## Crystals of the NiAs type that contain tellurium: Fermi velocity and density of states near the Fermi level

Using FLEUR with PBE, we calculated the Fermi velocity and density of states near the Fermi level of 6 crystals of the NiAs type that contain tellurium. The table summarises these values. Unlike the other columns, the mean atomic mass needs no calculation of the crystal. The formula fixes it.

```
crystal,mean atomic mass (u),mean Fermi velocity (×10⁵ m/s),DOS within 0.2 eV of the Fermi level (states/eV per atom)
ScTe,86.28,2.91,0.839
FeTe,91.72,2.74,1.006
NiTe,93.15,4.71,0.639
YTe,108.25,3.63,0.744
PdTe,117.01,5.82,0.496
LuTe,151.28,3.90,0.828
```

Crystals with a higher density of states near the Fermi level mostly have a lower Fermi velocity, although this is a tendency rather than a strict rule. An exception appears with LuTe and YTe. The Fermi velocity of LuTe is higher (3.90 ×10⁵ m/s, against 3.63 ×10⁵ m/s for YTe), even though LuTe has the higher density of states near the Fermi level (0.828 states/eV per atom, against 0.744 states/eV per atom). For the Fermi velocity, the two extremes are PdTe, at 5.82 ×10⁵ m/s, and FeTe, at 2.74 ×10⁵ m/s.